Below are calculated formation energy and Fermi velocity for 8 crystals that contain niobium. Method: PBE, program: CP2K.

```
crystal    structure  formation energy (eV/atom)  mean Fermi velocity (×10⁵ m/s)
NbAs        wurtzite                        0.12                             1.8
ScNb         WC type                        0.19                             2.9
ZrHf2Nb         Pmm2                        0.11                             3.1
TaNbSbAs        Imm2                       −0.28                             3.6
NbP             Cmcm                       −0.77                             4.4
Ta3Nb           Cmmm                        0.00                             4.4
NbAl         WC type                       −0.18                             4.7
NbIr3     Cu3Au type                       −0.60                             5.9
```

The Fermi velocity runs from 1.8 ×10⁵ m/s for NbAs up to 5.9 ×10⁵ m/s for NbIr3. Crystals with a higher formation energy mostly have a lower Fermi velocity, though not in every case. Ta3Nb and TaNbSbAs go against this. Ta3Nb has the higher formation energy of the two (0.00 eV/atom against −0.28 eV/atom), yet its Fermi velocity is higher: 4.4 ×10⁵ m/s against 3.6 ×10⁵ m/s.